Calculated band gap and electron affinity: films that contain aluminium

This table covers 11 films that contain aluminium. For each crystal it gives band gap and electron affinity, as calculated with LDA in VASP. The structures used here come from an earlier relaxation with PBEsol.

| crystal | crystal structure | film | band gap (eV) | electron affinity (eV) |
|---|---|---|---|---|
| ScAl2InN4(11-20) | P3m1 | 8.3 Å | 1.40 | 3.683 |
| AlGaInAs3(11-20) | P3m1 | 8.2 Å | 1.02 | 4.263 |
| AlIn2As3(010) | Imm2 | 18.9 Å | 0.66 | 4.497 |
| Al4GaAs5(100) | Imm2 | 8.0 Å | 1.06 | 4.418 |
| AlPS4(100) | I-4 | 8.3 Å | 1.89 | 4.696 |
| Al3As2P(100) | I-4m2 | 7.9 Å | 1.08 | 4.560 |
| AlGaO3(11-20) | R-3 | 7.3 Å | 2.29 | 5.083 |
| Al5GaN6(10-10) | – | 9 Å, Al at the surface | 2.81 | 3.321 |
| NbAlO4(100) | P2_1 | 14.6 Å | 2.46 | 5.336 |
| ScAlN2(11-20) | P3m1 | 10.0 Å | 2.21 | 2.380 |
| Al4SbAs2P(010) | Cm | 8.1 Å | 0.97 | 4.512 |

No clear link between the electron affinity and the band gap appears in these data.